Table of distance to the site's neighbours and change in volume per atom: antimony-doped crystals that contain germanium

This table holds calculated distance to the site's neighbours and change in volume per atom for 7 antimony-doped crystals that contain germanium. The method is optB88-vdW, and the program is CP2K.

\begin{tabular}{lrrrr}
\hline
crystal & crystal structure & defect & mean distance to neighbours (Å) & change in volume (\%) \\
\hline
SiGe2 & C2/m & Sb-doped, cell of 24 atoms & 2.665 & 3.8 \\
Si2Ge & Pm & Sb-doped, cell of 24 atoms & 2.623 & 2.7 \\
GeSn & P3m1 & Sb-doped, cell of 24 atoms & 2.812 & 2.5 \\
SiGe5Sn2 & P3m1 & Sb-doped, cell of 32 atoms & 2.805 & 2.4 \\
Si5Ge & C2/m & Sb-doped, cell of 24 atoms & 2.604 & 1.7 \\
Ge2SnTe2Se & P3m1 & Sb-doped, cell of 24 atoms & 2.991 & 1.7 \\
Si2GeSn & P3m1 & Sb-doped, cell of 32 atoms & 2.718 & 0.4 \\
\hline
\end{tabular}

The distance to the site's neighbours does not follow the change in volume per atom in any clear way. The 4 crystals that contain tin have a mean change in volume per atom of 1.8 %. The others average 2.7 %. Change in volume per atom ranges from 0.4 % for Sb-doped Si2GeSn to 3.8 % for Sb-doped SiGe2.